Here we give the volume per atom, formation energy and density for 12 crystals that contain platinum. These are calculated values, obtained with MACE-MPA-0 in MACE. Unlike the other columns, the mean atomic mass comes from the formula alone, not from the calculations.

| crystal | structure | volume per atom (Å³) | mean atomic mass (u) | formation energy (eV/atom) | density (g/cm³) |
|---|---|---|---|---|---|
| MnFeNi4Pt2 | C2/m | 12.75 | 91.96 | −0.1744 | 12.0 |
| Fe2PtSi | F-43m | 12.87 | 83.71 | −0.2531 | 10.8 |
| Ti2Co3Pt3 | R-3m | 13.73 | 107.22 | −0.5676 | 13.0 |
| Al4NiPt3 | R3 | 14.19 | 93.98 | −0.9510 | 11.0 |
| MnPdPtRu | Pmmm | 14.68 | 114.38 | −0.0851 | 12.9 |
| AlPt | P4/mmm | 14.74 | 111.03 | −0.9409 | 12.5 |
| Pd2Pt | I4/mmm | 15.47 | 135.97 | −0.0208 | 14.6 |
| Pd5PtGe3 | Amm2 | 15.57 | 105.01 | −0.5279 | 11.2 |
| ScPt2W | Amm2 | 16.60 | 154.74 | −0.5675 | 15.5 |
| ErPt2Si2 | I4/mmm | 17.06 | 122.72 | −1.0149 | 11.9 |
| ScPt | CsCl type | 17.89 | 120.02 | −1.2322 | 11.1 |
| Pt3Sb2Se2 | I2_13 | 21.81 | 140.96 | −0.3167 | 10.7 |

- Sorting the table by volume per atom shows the mean atomic mass mostly increasing along with it.
- The trend has exceptions. Pd5PtGe3 has a larger volume per atom than MnPdPtRu (15.57 Å³ against 14.68 Å³), yet its mean atomic mass, 105.01 u, is lower than that of MnPdPtRu, 114.38 u.
- The tendency fails for ScPt and Pd2Pt as well. Although ScPt is the one with the larger volume per atom, at 17.89 Å³ versus 15.47 Å³, its mean atomic mass of 120.02 u is lower than the 135.97 u of Pd2Pt.